For 6 crystals that contain scandium I calculated the shear modulus, mean nearest-neighbour distance and elastic constant C33 with GFN1-xTB, using tblite 0.8.0, and collected the results below. Mean atomic mass comes from the formula alone, not from the calculations.

| crystal | shear modulus (GPa) | mean nearest-neighbour distance (Å) | C33 (GPa) | mean atomic mass (u) |
|---|---|---|---|---|
| ScGa3O6 (R3) | 44.2 | 1.8876 | 210 | 35 |
| ScGa5N6 (R3) | 42.0 | 1.9842 | 188 | 40 |
| Sc2Ga5InN8 (P-42m) | 40.3 | 1.9611 | 135 | 42 |
| ScGa6InN8 (P-42m) | 43.9 | 1.9991 | 138 | 43 |
| ScIn6BN8 (P-42m) | 35.4 | 1.9374 | 140 | 54 |
| ScIn5N6 (P31m) | 27.1 | 2.0739 | 125 | 59 |

Of all the crystals here, ScIn5N6 has the lowest shear modulus, 27.1 GPa, and ScGa3O6 the highest, 44.2 GPa. Mean atomic mass and shear modulus tend to move in opposite directions here. The crystals with a higher mean atomic mass mostly show a lower shear modulus. Compare ScGa6InN8 and ScGa5N6: ScGa6InN8 has a mean atomic mass of 43 u and ScGa5N6 one of 40 u, so ScGa6InN8 has the higher mean atomic mass. Its shear modulus is higher, though: 43.9 GPa for ScGa6InN8, 42.0 GPa for ScGa5N6.